**Calculated work function and density of states near the Fermi level of films with (100) faces**

The table below collects the work function and density of states near the Fermi level of 9 films with (100) faces, all of them calculated with PBE in Quantum ESPRESSO 7.5.

<table>
<tr><th>crystal</th><th>crystal structure</th><th>film</th><th>work function (eV)</th><th>DOS within 0.2 eV of the Fermi level (states/eV per atom)</th></tr>
<tr><td>NiSi(100)</td><td>Pnma</td><td>10.4 Å</td><td>4.84</td><td>0.40</td></tr>
<tr><td>ZrHfGe2(100)</td><td>Pmmn</td><td>4.0 Å</td><td>3.57</td><td>0.99</td></tr>
<tr><td>Ni2SiGe(100)</td><td>Pmn2_1</td><td>6.8 Å</td><td>4.60</td><td>0.45</td></tr>
<tr><td>HfTiC(100)</td><td>Cmmm</td><td>14.1 Å</td><td>3.47</td><td>0.71</td></tr>
<tr><td>Zr2Zn(100)</td><td>I4/mmm</td><td>8.2 Å</td><td>3.48</td><td>1.19</td></tr>
<tr><td>PdSi(100)</td><td>–</td><td>11 Å, Si at the surface</td><td>4.84</td><td>0.41</td></tr>
<tr><td>NbMoAs4(100)</td><td>C2/m</td><td>8.4 Å</td><td>4.73</td><td>0.70</td></tr>
<tr><td>TiNbB2(100)</td><td>Pmn2_1</td><td>7.7 Å</td><td>3.86</td><td>0.60</td></tr>
<tr><td>CuSeS(100)</td><td>Pca2_1</td><td>9.0 Å</td><td>5.11</td><td>0.68</td></tr>
</table>

The density of states near the Fermi level broadly moves against the work function, so that crystals whose work function is larger tend to have a density of states near the Fermi level that is lower. A departure from this tendency is seen for NbMoAs4(100) and TiNbB2(100). Of the two, NbMoAs4(100) has the larger work function, 4.73 eV compared with 3.86 eV, whereas its density of states near the Fermi level, 0.70 states/eV per atom, is higher than the 0.60 states/eV per atom of TiNbB2(100). Averaged over the 3 crystals that contain silicon, the density of states near the Fermi level comes to 0.42 states/eV per atom, compared with 0.81 states/eV per atom for the remainder.